Calculated with PBEsol in the unnamed code: density and volume per atom for 11 crystals that contain germanium. The mean atomic mass column comes from the formula, not from the calculations.

```
crystal,structure,density (g/cm³),mean atomic mass (u),volume per atom (Å³)
Si2GeC,P-4m2,3.921,35.20,14.909
Sc2GeTe4,I-4m2,5.715,96.13,27.933
Ni6SiGe2,P-62m,8.585,58.39,11.294
Si6GeSn5N16,P1,4.824,37.81,13.018
Ge6Te3SeS2,Pmmm,5.781,80.14,23.020
TaMoSi2Ge2,Amm2,9.069,79.72,14.596
Si3Ge3N8,Cc,4.281,29.59,11.475
ZrSi3Ge2N8,Cc,4.219,30.91,12.168
SiGe,zinc blende,3.933,50.36,21.260
Mg2Ge3,C2/m,4.660,53.30,18.995
GeSn,P-6m2,5.551,95.67,28.619
```

The volume per atom of GeSn, 28.619 Å³, is the largest in the table. That of Ni6SiGe2, 11.294 Å³, is the smallest. Crystals with a larger volume per atom mostly have a higher mean atomic mass, with some exceptions.

One exception: the volume per atom of Si2GeC is larger than that of Ni6SiGe2, 14.909 Å³ against 11.294 Å³, yet its mean atomic mass, 35.20 u, is lower than 58.39 u. Likewise, SiGe has a larger volume per atom than TaMoSi2Ge2 (21.260 Å³ vs. 14.596 Å³) but a lower mean atomic mass (50.36 u vs. 79.72 u).